### Calculated Poisson's ratio, Young's modulus, Debye temperature and maximum zone-centre phonon frequency without LO shift of crystals that contain calcium

For this entry we calculated the Poisson's ratio, Young's modulus, Debye temperature and maximum zone-centre phonon frequency without LO shift of 14 crystals that contain calcium, using PET-OMat-S as implemented in UPET 0.3.1.

```
crystal    structure  Poisson's ratio  Young's modulus (GPa)  elastic Debye temperature (K)  max. phonon at Γ, no LO shift (cm⁻¹)
Ca2CdPd         Amm2            0.308                  41.19                          205.4                                193.79
CaZnSn2       P4/mmm            0.307                  49.61                          207.4                                204.02
CaCuBi        P6_3mc            0.245                  71.29                          228.8                                206.72
CaSnPbCl6       P312            0.329                  28.93                          188.9                                225.50
CaGa2Te4        Cccm            0.267                  32.63                          165.8                                226.66
CaZnNiP2       I-4m2            0.326                  74.79                          324.3                                299.45
Ca3SeS2        P-6m2            0.249                  79.60                          372.6                                308.18
CaMg2P2        P-3m1            0.211                  97.86                          494.2                                316.57
CaMgAsI         Pmm2            0.398                  13.93                          130.8                                322.15
Ca6PbBiN2      Fm-3m            0.189                  98.07                          335.4                                369.10
Ca2PbN2       I4/mmm            0.225                 132.27                          383.1                                489.36
CaFe2PbO6     P4/mmm            0.259                 191.78                          500.6                                542.52
Ca2MgCdO4       P3m1            0.345                  86.63                          392.2                                614.41
Ca2ZrPtO6       C2/m            0.298                 165.05                          460.2                                684.02
```

On the whole, the Young's modulus goes up as the Debye temperature goes up. Expect some exceptions. An exception to watch for is CaMg2P2. Its Debye temperature of 494.2 K is above the 383.1 K of Ca2PbN2, and still its Young's modulus (97.86 GPa) is lower than that of Ca2PbN2 (132.27 GPa). Another case is Ca2MgCdO4 against Ca6PbBiN2. With 392.2 K, Ca2MgCdO4 has a higher Debye temperature than Ca6PbBiN2 with 335.4 K, and still the Young's modulus of Ca2MgCdO4, 86.63 GPa, is lower than that of Ca6PbBiN2, 98.07 GPa. Of all the entries, CaFe2PbO6 has the highest Debye temperature, at 500.6 K, and CaMgAsI has the lowest, at 130.8 K. Although CaMg2P2 and CaFe2PbO6 are close in Debye temperature (494.2 K and 500.6 K), they are well apart in Young's modulus (97.86 GPa and 191.78 GPa). Averaged over the 3 crystals that contain oxygen, the Debye temperature is 451.0 K, compared with 276.1 K for the remaining ones. Keep in mind that these calculations say nothing about whether every one of these crystals can actually be made. Some exist only on paper.